## On the minimum direct gap, mean nearest-neighbour distance and layer spacing of sheets that contain selenium

For 16 sheets that contain selenium, the minimum direct gap, mean nearest-neighbour distance and layer spacing were calculated with PBE+D3(BJ) using VASP, and the results are given in the following table.

```
crystal,form,minimum direct gap (eV),mean nearest-neighbour distance (Å),layer spacing (Å)
TeSeO6,2 layers,2.4,1.860,4.8522
Zr3Se2S4,2 layers,0.8,2.578,5.8840
ZrHf3Se8,2 layers,0.4,2.669,6.0911
WMo2Se2S4,2 layers,1.5,2.427,6.1814
WMoSe4,4 layers,1.2,2.532,6.3861
MoTeSe,"parallel, Te over Mo",0.8,2.599,6.6379
WSeS,"parallel, S over Se",1.2,2.454,6.8403
SnSe2,"parallel, Se over Se",1.0,2.727,6.8972
GaSe,"turned 180°, Se over a hollow",1.5,2.462,7.9095
GaInSe2,"parallel, Se over In",1.1,2.573,8.1531
In2SeS,"parallel, Se over a hollow",1.2,2.599,8.1889
GaIn5Se4S2,2 layers,1.2,2.550,8.2208
Bi2Se2S,2 layers,0.6,2.876,9.4052
SbAsTeSe2,"turned 180°, Se over As",0.6,2.773,9.5963
Bi2Sb4Te7Se2,2 layers,0.4,3.004,9.9690
BiAsTeSe2,"parallel, Te over Se",0.7,2.832,10.4661
```

The layer spacing and the mean nearest-neighbour distance generally rose together: a larger layer spacing mostly went with a larger mean nearest-neighbour distance. This tendency did not hold for GaSe and ZrHf3Se8. Although GaSe had the larger layer spacing (7.9095 Å against 6.0911 Å), its mean nearest-neighbour distance of 2.462 Å was smaller than the 2.669 Å of ZrHf3Se8. Of the crystals in the table, BiAsTeSe2 had the largest layer spacing, at 10.4661 Å, and TeSeO6 the smallest, at 4.8522 Å.